Computed values of net spin moments per atom for crystals that contain titanium

Using RPBE in SIESTA 5.4.2, the net spin moments per atom were calculated for 12 crystals that contain titanium, and these values make up the table below. For the structures, I used geometries that had been relaxed earlier with PBE. The column for mean atomic mass follows from the formula alone and is therefore not a calculated result.

```
crystal	structure	mean atomic mass (u)	net moment per atom (μB)
MgTi2CoO6	R3	27	0.30
TiNbO4	I-4m2	34	0.11
TiIn3O6	R3	49	0.05
CsTiTlAgF6	F-43m	61	0.10
TiCo	CsCl type	53	0.44
TiMnO3	R-3	30	0.00
Ti3InO6	R3	35	0.30
NaLiTi4O8	F-43m	25	0.06
Cs2TiAgF6	Fm-3m	54	0.10
LiTi4TlO8	F-43m	38	0.10
HfTiVN3	C2/m	53	0.18
TiCo6Si3Ge3	P3m1	54	0.04
```

The two ends of the range of net spin moment per atom are TiCo, with the largest net spin moment per atom of 0.44 μB, and TiMnO3, with the smallest net spin moment per atom of 0.00 μB. The net spin moment per atom does not follow the mean atomic mass in any obvious pattern across this set of crystals.